# Table of minimum direct gap, ionisation energy and electron affinity for films with (010) faces that contain oxygen

Calculated quantities: minimum direct gap, ionisation energy and electron affinity. Set: 10 films with (010) faces that contain oxygen. Method: WC. Program: GPAW. Prior to these calculations, all structures were relaxed with r2SCAN.

```
crystal       crystal structure    film  minimum direct gap (eV)  ionisation energy (eV)  electron affinity (eV)
TiGeO4(010)                Cmmm  13.0 Å                      1.3                    7.75                    6.43
SiGeO4(010)                Cmmm  12.3 Å                      2.5                    7.79                    5.33
SnSiO4(010)            P2_12_12   7.4 Å                      1.6                    6.84                    5.29
Al4CO4(010)              Cmc2_1   8.6 Å                      0.6                    5.52                    4.94
ZrGeO4(010)              P2_1/c   4.7 Å                      2.9                    7.49                    4.57
HfO2(010)                Pca2_1  15.0 Å                      3.7                    7.09                    3.41
MgZnO2(010)              Pmc2_1  16.8 Å                      1.7                    5.05                    3.39
TiSiO4(010)              Pmc2_1  15.3 Å                      3.1                    6.51                    3.38
PbSO3(010)               P2_1/m   8.0 Å                      2.4                    5.65                    3.29
Li5AlO4(010)               Pmmn   9.6 Å                      3.3                    4.78                    1.51
```

Crystals with a larger electron affinity mostly have a higher ionisation energy as well. SnSiO4(010) and ZrGeO4(010) deviate from this tendency. SnSiO4(010) has the larger electron affinity of the two (5.29 eV against 4.57 eV), yet its ionisation energy is lower than that of ZrGeO4(010) (6.84 eV against 7.49 eV). Ionisation energy ranges from 4.78 eV for Li5AlO4(010) to 7.79 eV for SiGeO4(010). The electron affinity is almost equal for HfO2(010) (3.41 eV) and MgZnO2(010) (3.39 eV). The ionisation energy, however, differs clearly: 7.09 eV against 5.05 eV.